Calculated band gaps of 12 crystals that contain magnesium are given below. Method: PBE. Program: CP2K. The calculations use structures relaxed earlier with PBEsol. Mean atomic mass is fixed by the formula and is not a calculated quantity.

```
crystal	structure	band gap (eV)	mean atomic mass (u)
Mg4Se3S	Cc	2.726	45.77
MgCdSeS	P3m1	1.706	61.94
Mg3Ni3As4	P-43m	0.000	54.87
Mg2Pt	P6_222	0.000	81.23
Mg5CdO6	C2/m	2.956	27.49
Mg3Sn3SeS5	P3m1	0.200	55.69
Mg2Pt3O8	R-3m	1.788	58.60
MgV3Cu3Pd	P4mm	0.000	59.27
MgSc2ZrO6	P2_1/c	3.847	30.14
Mg2CdSnSe4	P4/mmm	0.000	74.45
MgHf2CdO6	Pmn2_1	3.312	58.97
MgRhGe3	I4mm	0.000	69.02
```

Crystals with a larger band gap mostly have a lower mean atomic mass. The tendency does not hold for MgCdSeS and Mg3Ni3As4. Although the band gap of MgCdSeS (1.706 eV) is larger than that of Mg3Ni3As4 (0.000 eV), its mean atomic mass (61.94 u) is higher than that of Mg3Ni3As4 (54.87 u). With PBE, calculated band gaps usually fall below measurement.